The table below lists distance to the site's neighbours and density of states near the Fermi level for 7 point defects in crystals that contain indium. All values were calculated with revTPSS in VASP.

| crystal | crystal structure | defect | mean distance to neighbours (Å) | DOS within 0.4 eV of the Fermi level (states/eV per atom) |
|---|---|---|---|---|
| Ti3InC | Pm-3m | 16.7% Ta | 2.156 | 0.739 |
| In6Ni5Ag | Pmmm | 16.7% Cd | 2.675 | 0.541 |
| In2Pt | antifluorite | 25% Mg | 2.747 | 0.394 |
| In2AuSn2 | Aea2 | 25% Zn | 2.828 | 0.421 |
| GaInSbAs | P3m1 | Pb-doped, cell of 32 atoms | 2.852 | 0.126 |
| GaInTe2 | R-3m | Hg-doped, cell of 28 atoms | 3.047 | 0.385 |
| Zr2InC | P6_3/mmc | 25% Al | 3.187 | 0.346 |

Density of states near the Fermi level and distance to the site's neighbours mostly move in opposite directions. Where the density of states near the Fermi level is higher, the distance to the site's neighbours is usually smaller. In2AuSn2 with 25% Zn is one case that doesn't fit. Its density of states near the Fermi level of 0.421 states/eV per atom is higher than the 0.394 states/eV per atom of In2Pt with 25% Mg. Its distance to the site's neighbours of 2.828 Å is larger than the 2.747 Å of In2Pt with 25% Mg. Zr2InC with 25% Al has the largest distance to the site's neighbours in the table, at 3.187 Å. Ti3InC with 16.7% Ta has the smallest, at 2.156 Å.